## Band gap, density and mean nearest-neighbour distance across a set of crystals that contain selenium

The table below lists the band gap, density and mean nearest-neighbour distance of 9 crystals that contain selenium, which I calculated with PW91 in SIESTA 5.4.2.

<table>
<tr><th>crystal</th><th>structure</th><th>band gap (eV)</th><th>density (g/cm³)</th><th>mean nearest-neighbour distance (Å)</th></tr>
<tr><td>Hg2SeS</td><td>R-3m</td><td>0.00</td><td>9.17</td><td>2.832</td></tr>
<tr><td>CdHg4Se5</td><td>I-4m2</td><td>0.00</td><td>7.10</td><td>2.707</td></tr>
<tr><td>Hg5SeS4</td><td>R3m</td><td>0.00</td><td>7.50</td><td>2.576</td></tr>
<tr><td>ZnHgTeSe</td><td>R3m</td><td>0.00</td><td>6.68</td><td>2.571</td></tr>
<tr><td>Mg4Se3S</td><td>R3m</td><td>2.63</td><td>2.88</td><td>2.558</td></tr>
<tr><td>GaInAg2Se4</td><td>Ama2</td><td>0.00</td><td>5.27</td><td>2.548</td></tr>
<tr><td>PdSe2</td><td>Pa-3</td><td>0.00</td><td>7.03</td><td>2.538</td></tr>
<tr><td>ZnBe2Cd4HgSe8</td><td>Cm</td><td>0.77</td><td>5.52</td><td>2.450</td></tr>
<tr><td>Zn6SeS5</td><td>P3m1</td><td>1.74</td><td>4.25</td><td>2.361</td></tr>
</table>

The band gap and the density tended to move in opposite directions: where the band gap was larger, the density was mostly lower. One exception was ZnBe2Cd4HgSe8: its band gap was larger than that of GaInAg2Se4 (0.77 eV against 0.00 eV), yet its density was higher (5.52 g/cm³ against 5.27 g/cm³). The density ranged from 2.88 g/cm³ for Mg4Se3S up to 9.17 g/cm³ for Hg2SeS. Calculations of this kind did not show whether all of these crystals can be made, and some of them exist only on paper.